Crystals of space group Fm-3m that contain tin and their volume per atom and density

We look at the volume per atom and density of 7 crystals of space group Fm-3m that contain tin. The numbers are calculated, not measured. The method is LDA, and the program is VASP 6.6.1. Mean atomic mass needs no calculation of the crystal. The formula fixes it.

```
crystal  volume per atom (Å³)  mean atomic mass (u)  density (g/cm³)
Sn3Bi                    26.7                 141.3             8.77
GaSn3                    23.3                 106.5             7.59
ZnSn3                    23.3                 105.4             7.51
Tc3Sn                    15.1                 102.4            11.28
Cu3Sn                    13.4                  77.3             9.56
Ti3Sn                    16.7                  65.6             6.52
Li3Sn                    16.2                  34.9             3.56
```

The volume per atom and the mean atomic mass tend to go together. A larger volume per atom mostly comes with a higher mean atomic mass. One exception is Ti3Sn against Tc3Sn. Ti3Sn has the larger volume per atom (16.7 Å³ against 15.1 Å³). Yet its mean atomic mass is lower: 65.6 u against 102.4 u. Sn3Bi has the largest volume per atom here, 26.7 Å³. Cu3Sn has the smallest, 13.4 Å³. With LDA, calculated volumes usually fall a little short of measured ones. The densities are then a little too high.